Maximum shift of a host atom and defect formation energy in a set of point defects in crystals that contain indium

We calculated the maximum shift of a host atom and defect formation energy of 9 point defects in crystals that contain indium with PBEsol, using the unnamed plane-wave code. The table shows the results.

| crystal | crystal structure | defect | max. shift of a host atom (Å) | defect formation energy (eV) |
|---|---|---|---|---|
| Ga2InAsP2 | Imm2 | Ga-on-In antisite, cell of 30 atoms | 0.139 | -0.3 |
| In2SnTe | I-42d | In-on-Sn antisite, cell of 32 atoms | 0.038 | 0.7 |
| Sc2GaInO6 | R3 | In-on-Ga antisite, cell of 40 atoms | 0.149 | 1.0 |
| Al2Ga3InSb6 | Cm | Sb-on-Ga antisite (site 2 of 2), cell of 36 atoms | 0.359 | 1.6 |
| Ga3In3As5P | R3 | P-on-In antisite (site 2 of 3), cell of 24 atoms | 0.146 | 1.7 |
| GaInAsN | R3m | As-on-Ga antisite, cell of 28 atoms | 0.066 | 1.9 |
| LiIn2CuTe4 | I-4 | Li vacancy, +2% biaxial strain in the (001) plane, cell of 31 atoms | 0.200 | 2.1 |
| In2AsP | R3m | As vacancy (site 2 of 2), cell of 31 atoms | 0.599 | 2.3 |
| Al2In5P5N2 | Imm2 | Al vacancy (next to 4 P), cell of 27 atoms | 1.628 | 4.1 |

The defect formation energy and the maximum shift of a host atom tend to rise together: a higher defect formation energy usually goes with a larger maximum shift of a host atom. Compared with the In-on-Ga antisite in Sc2GaInO6, the As-on-Ga antisite in GaInAsN has a higher defect formation energy (1.9 eV against 1.0 eV) but a smaller maximum shift of a host atom (0.066 Å against 0.149 Å), which runs against the trend. The largest maximum shift of a host atom belongs to the Al vacancy in Al2In5P5N2, at 1.628 Å, while the In-on-Sn antisite in In2SnTe has the smallest, at 0.038 Å. Each defect is neutral, and its energy is calculated for atoms exchanged with the pure elements.